# Worked example: mean nearest-neighbour distance and density of states near the Fermi level for films with (0001) faces

The table lists 11 films with (0001) faces together with their mean nearest-neighbour distance and density of states near the Fermi level. All values were calculated with r2SCAN in VASP 6.6.1.

| crystal | crystal structure | film | mean nearest-neighbour distance (Å) | DOS within 0.2 eV of the Fermi level (states/eV per atom) |
|---|---|---|---|---|
| Zr3N2(0001) | R-3c | 5.2 Å | 2.10 | 0.98 |
| NbMo3(0001) | R-3m | 3.7 Å | 2.46 | 0.86 |
| Cu(0001) | hcp | 16.5 Å | 2.52 | 0.33 |
| TaGe2(0001) | P6_222 | 4.5 Å | 2.62 | 0.54 |
| Ir3W(0001) | P6_3/mmc | 11.0 Å | 2.64 | 0.64 |
| Ti(0001) | hcp | 11.6 Å | 2.78 | 1.38 |
| Ag(0001) | hcp | 7.1 Å | 2.89 | 0.29 |
| Zr3Al(0001) | P6_3/mmc | 10.0 Å | 2.98 | 1.42 |
| Zr(0001) | P6/mmm | 11.4 Å | 2.99 | 1.00 |
| ScSn3(0001) | P6_3/mmc | 11.3 Å | 3.12 | 0.68 |
| BaPb3(0001) | R-3m | 14.2 Å | 3.37 | 0.48 |

Sorting by the density of states near the Fermi level does not put the mean nearest-neighbour distance in any clear order. The two quantities appear unrelated here. The density of states near the Fermi level ranges from 0.29 states/eV per atom for Ag(0001) to 1.42 states/eV per atom for Zr3Al(0001). So Zr3Al(0001) has the highest value, and Ag(0001) has the lowest. We now average the density of states near the Fermi level over two groups. For the 3 crystals that contain zirconium, the mean is 1.13 states/eV per atom. For all others it is 0.65 states/eV per atom.